The following table gives calculated values for 18 crystals that contain lithium: the elastic constant C11, density and maximum zone-centre phonon frequency without LO shift, obtained with MACE-MPA-0 in MACE.

| crystal | C11 (GPa) | density (g/cm³) | max. phonon at Γ, no LO shift (cm⁻¹) |
|---|---|---|---|
| Li7Mg (P-6m2) | 20 | 0.754 | 321 |
| Li3Zn (Fm-3m) | 20 | 2.147 | 350 |
| LiNbS3 (R-3c) | 113 | 3.258 | 383 |
| Li2GeC (P6_3/mmc) | 60 | 3.313 | 567 |
| Li2LaAl (Heusler) | 96 | 3.549 | 304 |
| Li4HgP2 (R-3m) | 77 | 3.580 | 356 |
| CaLiNiP2 (I-4m2) | 168 | 3.639 | 460 |
| LiGaSe2 (I-42d) | 44 | 4.027 | 328 |
| LiInTl2Cl6 (P-3m1) | 15 | 4.298 | 294 |
| Li2NbOsS6 (R-3) | 89 | 4.538 | 390 |
| LiLu4AlS8 (F-43m) | 86 | 5.111 | 336 |
| LiZnSn2 (P-3m1) | 40 | 5.808 | 370 |
| RbLiBi2O6 (R3) | 113 | 6.739 | 608 |
| LiPd4Bi2P (P4/mmm) | 65 | 7.438 | 283 |
| LiInPb2O6 (P-31m) | 216 | 7.763 | 550 |
| LiHf2BiO6 (R3) | 154 | 8.280 | 750 |
| LiRePb2O6 (Fm-3m) | 99 | 9.063 | 795 |
| LiGaIr4O8 (F-43m) | 126 | 10.218 | 456 |

With 216 GPa, the elastic constant C11 of LiInPb2O6 is the highest in the table. The elastic constant C11 of LiInTl2Cl6, 15 GPa, is the lowest. There is a general trend in the table. When the elastic constant C11 is higher, the maximum zone-centre phonon frequency without LO shift is in most cases higher as well.

An exception can be seen in Li2LaAl and LiZnSn2. With an elastic constant C11 of 96 GPa against 40 GPa, Li2LaAl has the higher elastic constant C11, and still its maximum zone-centre phonon frequency without LO shift is lower: 304 cm⁻¹ against 370 cm⁻¹ for LiZnSn2. The comparison of LiNbS3 with Li2GeC shows the same kind of departure. Although LiNbS3 has a higher elastic constant C11 than Li2GeC (113 GPa versus 60 GPa), its maximum zone-centre phonon frequency without LO shift is lower, 383 cm⁻¹ as opposed to 567 cm⁻¹. The 5 crystals that contain oxygen have a mean elastic constant C11 of 142 GPa. For the others, the mean is 69 GPa.